To get a feel for how such data can be read, we start from a table of 13 point defects in crystals that contain nitrogen. Their defect formation energy and outward shift of the neighbours were calculated with SevenNet-0 in SevenNet 0.13.0.

```
crystal    crystal structure                                                                  defect  defect formation energy (eV)  mean outward shift of neighbours (Å)
InAlN2                  P3m1                              Al vacancy (site 1 of 3), cell of 35 atoms                          7.57                                  0.48
Al5GaN6                 P31m                        Ga-on-N antisite (site 1 of 3), cell of 36 atoms                          8.98                                  0.39
B4P3N                   Pmm2                               P vacancy (site 2 of 2), cell of 31 atoms                          2.93                                  0.27
Sc3InN4                 R-3m                              Sc vacancy (site 2 of 2), cell of 31 atoms                          7.10                                  0.13
Sc5N4                   R-3m                              Sc vacancy (site 1 of 3), cell of 35 atoms                          2.49                                  0.12
ZrHf2TiN4               P2/m                                            Ti vacancy, cell of 31 atoms                          2.54                                  0.12
ZrVN2                  P-3m1  Zr vacancy, −4.5% biaxial strain in the (0001) plane, cell of 35 atoms                         −0.44                                  0.11
Nb2CN                   Imm2                                             N vacancy, cell of 31 atoms                          2.45                                  0.06
ZrTiNO                   R3m                                            Zr vacancy, cell of 27 atoms                          0.48                                  0.04
Ti2TaN3                P-3m1                                            Ta vacancy, cell of 47 atoms                          0.97                                  0.02
Li4IN                   R-3m                                             I vacancy, cell of 23 atoms                          2.95                                  0.02
ScAlN2                  R-3m                                     Al-on-Sc antisite, cell of 28 atoms                          1.68                                 −0.10
Ge2SiN4               P2_1/m                               N vacancy (site 3 of 4), cell of 27 atoms                          2.05                                 −0.15
```

If we sort the table by defect formation energy, the Ga-on-N antisite in Al5GaN6 comes out on top with 8.98 eV, and the Zr vacancy in ZrVN2 sits at the bottom with −0.44 eV. There is a clear trend between the defect formation energy and the outward shift of the neighbours. On the whole, the crystals with a higher defect formation energy also show a larger outward shift of the neighbours. The comparison of the N vacancy in Ge2SiN4 with the Zr vacancy in ZrVN2 goes against the trend. Although the N vacancy in Ge2SiN4 has the higher defect formation energy of the two, 2.05 eV rather than −0.44 eV, its outward shift of the neighbours is smaller: −0.15 Å against 0.11 Å. Averaged over the 3 crystals that contain aluminium, the defect formation energy is 6.08 eV. For all the other crystals, the average is 2.35 eV. In this example the defects carry no charge, and their energies are for atoms exchanged with the pure elements.